Listed below are 11 crystals that contain arsenic together with their Debye temperature and longitudinal speed of sound, as calculated with HSE06 using VASP. The column with the mean atomic mass is derived from the formula and not from any calculation.

| crystal | elastic Debye temperature (K) | longitudinal speed of sound (km/s) | mean atomic mass (u) |
|---|---|---|---|
| Li2Mg2BiAs (P-4m2) | 314 | 4.421 | 57.7 |
| CdSiAs2 (I-42d) | 308 | 4.833 | 72.6 |
| MgSiAs2 (I-42d) | 350 | 5.534 | 50.6 |
| Al4GaSb2As3 (I-4m2) | 344 | 5.287 | 64.6 |
| Cd2Si2Sb3As (C2) | 254 | 4.231 | 90.1 |
| Mg2SiSnAs4 (I-4) | 302 | 4.933 | 61.9 |
| CaMg2AsP (P3m1) | 446 | 6.281 | 38.9 |
| Ga2CdSiAs4 (I-42m) | 330 | 4.956 | 72.5 |
| MgGeSbAs (I2_12_12_1) | 263 | 4.399 | 73.4 |
| MgGeAsP (I2_12_12_1) | 350 | 5.514 | 50.7 |
| CdSiSbAs (I2_12_12_1) | 268 | 4.372 | 84.3 |

The table shows a tendency for the longitudinal speed of sound to be higher in crystals whose Debye temperature is higher. The comparison of Li2Mg2BiAs with Mg2SiSnAs4 departs from the trend: the Debye temperature is 314 K for Li2Mg2BiAs and 302 K for Mg2SiSnAs4, but the longitudinal speed of sound is 4.421 km/s and 4.933 km/s, so Li2Mg2BiAs has the lower value. Of the crystals in the table, 4 contain antimony. Their mean longitudinal speed of sound is 4.572 km/s, against 5.210 km/s for the others. The longitudinal speed of sound ranges from 4.231 km/s for Cd2Si2Sb3As to 6.281 km/s for CaMg2AsP.

Calculations such as these cannot establish that every crystal here can be made, and some of the crystals exist only on paper.